Computed maximum atomic spin moment, density of states near the Fermi level and degree of spin polarisation near the Fermi level of crystals of space group P-3m1

Here we have 8 crystals of space group P-3m1. Their maximum atomic spin moment, density of states near the Fermi level and degree of spin polarisation near the Fermi level were computed with LDA, using FLEUR MaX-R8.1. The structures used here had already been relaxed with rev-vdW-DF2. The mean atomic mass in the table is not a calculated result: it follows directly from the chemical formula.

```
crystal   max. spin moment of an atom (μB)  DOS within 0.2 eV of the Fermi level (states/eV per atom)  degree of spin polarisation (%)  mean atomic mass (u)
FeCl2                                  3.5                                                       0.84                              100                  42.2
VSn2Se6                                1.3                                                       0.41                               66                  84.7
Cr2Ge2O5                               2.1                                                       0.54                               66                  36.6
CrTe2                                  2.5                                                       0.54                               56                 102.4
VSnSe2S2                               0.9                                                       0.34                               38                  65.3
ReSnSe4                                0.5                                                       0.59                               27                 103.5
ZrVSe2S2                               0.8                                                       0.41                               21                  60.7
HfVSe2S2                               0.7                                                       0.39                               13                  75.2
```

There is a clear tendency in the table for a larger maximum atomic spin moment to come with a higher degree of spin polarisation near the Fermi level. Look at CrTe2 and VSn2Se6 to see that the rule is not strict: CrTe2 has a larger maximum atomic spin moment (2.5 μB against 1.3 μB), but a lower degree of spin polarisation near the Fermi level (56 % against 66 %). Looking at the degree of spin polarisation near the Fermi level, FeCl2 sits at the top with 100 %, while HfVSe2S2 is at the bottom with 13 %.